### Crystals of space group R-3m that contain selenium: lattice parameter a and density

This table holds calculated values of the lattice parameter a and density for 12 crystals of space group R-3m that contain selenium. The calculations were done in VASP 6.6.1 at the rVV10 level. Unlike the other columns, the mean atomic mass needs no calculation of the crystal. The formula fixes it.

```
crystal   a (Å)  density (g/cm³)  mean atomic mass (u)
Bi2Te2Se  4.403             7.30                   150
Bi2TeSe2  4.338             7.29                   141
Hg2SeS    4.061             8.94                   128
HfSe2     3.801             7.03                   112
Sb2TeSe2  4.231             5.81                   106
GeSb2Se4  4.103             5.73                    90
GeSnSe2   4.196             5.54                    87
Ga2TeSe2  3.871             5.67                    85
Sc2TeSe2  4.018             4.62                    75
MgGa2Se4  3.971             4.51                    69
MgSc2Se4  4.188             3.64                    61
MgAl2Se4  3.940             3.76                    56
```

The density ranges from 3.64 g/cm³ for MgSc2Se4 up to 8.94 g/cm³ for Hg2SeS. There is a general tendency for the density to be higher in crystals whose mean atomic mass is higher. An exception appears with Bi2Te2Se and Hg2SeS. The density of Bi2Te2Se is lower (7.30 g/cm³, against 8.94 g/cm³ for Hg2SeS), even though Bi2Te2Se has the higher mean atomic mass (150 u, against 128 u). The atoms of Bi2Te2Se are heavier than those of Hg2SeS, yet Bi2Te2Se is the less dense crystal. This is because its volume per atom, 34.207 Å³, exceeds that of Hg2SeS, 23.795 Å³, by enough to outweigh the heavier atoms. For the 3 crystals that contain magnesium, the mean density comes to 3.97 g/cm³. The remaining crystals average 6.44 g/cm³.